### Computed band gap and electron affinity for single layers

I calculated the band gap and electron affinity of 8 single layers with HSEsol in VASP and list the results in the table below. Before these calculations, I relaxed the crystal structures with a different method, r2SCAN+D3(BJ).

| crystal | band gap (eV) | electron affinity (eV) |
|---|---|---|
| BiSb5Te9 | 1.01 | 4.341 |
| CdBr2 | 4.47 | 3.622 |
| Sb2S3 | 1.16 | 5.066 |
| PbI2 | 3.22 | 3.769 |
| Sb2Te3 | 1.02 | 4.310 |
| ScHO2 | 5.34 | 0.936 |
| As | 2.29 | 3.646 |
| InSbS | 2.44 | 3.367 |

Of all entries, Sb2S3 has the largest electron affinity (5.066 eV) and ScHO2 the smallest (0.936 eV). Crystals with a larger electron affinity tend to have a smaller band gap. Compare CdBr2 and InSbS. The electron affinity of CdBr2 is larger (3.622 eV against 3.367 eV), but its band gap is larger (4.47 eV against 2.44 eV), contrary to the tendency. For CdBr2 and As, the band gaps (4.47 eV and 2.29 eV) differ clearly, although the electron affinities (3.622 eV and 3.646 eV) are nearly the same.